The following Fermi velocity and mean nearest-neighbour distance values were obtained from SIESTA calculations with LDA. The set comprised 10 crystals of space group P-3m1. The mean atomic mass listed was obtained from the formula of each crystal.

```
crystal  mean Fermi velocity (×10⁵ m/s)  mean atomic mass (u)  mean nearest-neighbour distance (Å)
CuAuSn2                            11.7                   124                                2.643
In2CuAu                            10.5                   123                                2.631
PtSb2                              10.1                   146                                2.679
InCu2Ag                             9.7                    87                                2.655
NbMoN2                              6.3                    54                                2.171
Nb2W                                5.3                   123                                2.773
VMoN2                               5.1                    44                                2.071
NbVN2                               2.8                    43                                2.094
TiVN2                               2.7                    32                                2.067
TiAg                                2.5                    78                                2.779
```

As a rule, where the Fermi velocity was higher, the mean atomic mass was higher too. VMoN2 and TiAg went against this trend. VMoN2 had the higher Fermi velocity of the two (5.1 ×10⁵ m/s against 2.5 ×10⁵ m/s), yet its mean atomic mass was lower: 44 u against 78 u. The highest Fermi velocity in the table belonged to CuAuSn2, at 11.7 ×10⁵ m/s, and the lowest to TiAg, at 2.5 ×10⁵ m/s.